The table lists 15 crystals of four elements with their mean nearest-neighbour distance and density. We calculated these values with PET-OMAD-S, using UPET 0.3.1. The mean atomic mass follows from the composition. It is not an output of the calculations.

| crystal | structure | mean atomic mass (u) | mean nearest-neighbour distance (Å) | density (g/cm³) |
|---|---|---|---|---|
| AlB2PN2 | Imm2 | 17.9 | 1.599 | 2.304 |
| B6AsP2N3 | P31m | 20.3 | 1.695 | 3.753 |
| MgAlGaO4 | R3m | 26.4 | 1.930 | 4.237 |
| LuScSi2O7 | C2 | 35.3 | 1.727 | 4.870 |
| K2TeOF4 | Cmcm | 37.2 | 2.206 | 3.364 |
| LaYSc2O6 | Cm | 41.4 | 2.104 | 5.268 |
| KY2CuS4 | Cmcm | 51.1 | 2.554 | 3.864 |
| ZrHf2TiO8 | R3m | 52.0 | 2.122 | 8.402 |
| MgHfIn2O6 | P-3m1 | 52.8 | 2.090 | 6.962 |
| Hf3Si5Ge4C4 | Pm | 63.4 | 2.105 | 7.213 |
| Mg4SiGe3Se12 | R3 | 64.5 | 2.477 | 4.872 |
| Zr2HfWSi4 | Pm | 82.1 | 2.559 | 8.422 |
| Ga3InSbAs3 | Cm | 83.8 | 2.499 | 5.457 |
| HfPbSO2 | P4/mmm | 89.9 | 2.313 | 8.776 |
| Mg2Ag2BiSb | P-4m2 | 99.2 | 2.827 | 7.025 |

A higher mean atomic mass usually goes with a larger mean nearest-neighbour distance in this set. An exception appears for MgHfIn2O6 and K2TeOF4. Their mean atomic masses are 52.8 u and 37.2 u, so the mean atomic mass of MgHfIn2O6 is higher. Their mean nearest-neighbour distances are 2.090 Å and 2.206 Å, so the mean nearest-neighbour distance of MgHfIn2O6 is smaller. Among these crystals, the mean nearest-neighbour distance is largest for Mg2Ag2BiSb (2.827 Å). It is smallest for AlB2PN2 (1.599 Å).